Computed outward shift of the neighbours and defect formation energy for a set of point defects in crystals that contain bismuth

The following values of outward shift of the neighbours and defect formation energy for 9 point defects in crystals that contain bismuth are calculated, not measured. The calculations used rev-vdW-DF2 as implemented in VASP.

| crystal | crystal structure | defect | mean outward shift of neighbours (Å) | defect formation energy (eV) |
|---|---|---|---|---|
| BiSI | Pnma | Bi vacancy, cell of 23 atoms | -0.989 | 3.131 |
| Bi2Sb2Te3S3 | R3m | Bi vacancy (next to 6 S), cell of 29 atoms | 0.262 | 2.572 |
| SnBiSbSe4 | R3m | Se-on-Sn antisite, cell of 28 atoms | 0.152 | 1.649 |
| Bi4Te3S3 | R3m | Te-on-Bi antisite (site 3 of 4), cell of 30 atoms | -0.065 | 1.632 |
| GeBi2Te2Se2 | R3m | Se-on-Bi antisite (site 1 of 2), cell of 28 atoms | 0.046 | 1.274 |
| SnBi4Te7 | P-3m1 | Bi-on-Te antisite (site 1 of 4), cell of 36 atoms | -0.030 | 1.258 |
| SnBiSbTe4 | R3m | Sb-on-Sn antisite, cell of 28 atoms | -0.035 | 0.906 |
| Ge2BiSb3Te8 | Pm | Sb-on-Ge antisite (site 1 of 2), cell of 28 atoms | 0.096 | 0.350 |
| AlBiSb2Te5 | P3m1 | Sb-on-Te antisite (site 4 of 5), cell of 36 atoms | -0.060 | 0.221 |

No clear trend links the outward shift of the neighbours to the defect formation energy among these crystals. The Bi vacancy in Bi2Sb2Te3S3 has the largest outward shift of the neighbours in the table, at 0.262 Å, while the Bi vacancy in BiSI has the smallest, at -0.989 Å.